### Computed distance to the site's neighbours and substitution energy for point defects in crystals that contain germanium

For each of 9 point defects in crystals that contain germanium, the table gives the distance to the site's neighbours and substitution energy, computed with PBE using the GPAW 26.7.0 code.

```
crystal	crystal structure	defect	mean distance to neighbours (Å)	substitution energy (eV)
Si2Ge3SnN8	Pm	Al-doped, cell of 28 atoms	1.845	-1.298
Si4Ge3C	Amm2	Al-doped, cell of 32 atoms	2.269	-1.027
Si2GeC	P3m1	P-doped, cell of 36 atoms	2.408	-1.158
Si4Ge	R-3m	As-doped, cell of 30 atoms	2.445	0.528
Si14GePb	P-42m	Al-doped, cell of 32 atoms	2.475	0.358
Si3Ge5	P-43m	As-doped, cell of 32 atoms	2.541	0.511
CaAl2Ge2	P-3m1	Zn-doped, cell of 30 atoms	2.602	0.223
MoSiGe	I4mm	W-doped, cell of 27 atoms	2.680	0.555
GeS	–	Cl-doped, sheet, cell of 32 atoms	2.747	0.596
```

Cl-doped GeS has the largest distance to the site's neighbours in the table, 2.747 Å, and Al-doped Si2Ge3SnN8 the smallest distance to the site's neighbours, 1.845 Å. Where the distance to the site's neighbours is larger, the substitution energy is usually higher as well. The trend is not without exceptions. The distance to the site's neighbours of Zn-doped CaAl2Ge2 is larger than that of As-doped Si4Ge, 2.602 Å compared with 2.445 Å, but the substitution energy of Zn-doped CaAl2Ge2 is lower: 0.223 eV against 0.528 eV.

The defects are taken to be neutral, and the energies count atoms as exchanged with the elements in their pure form.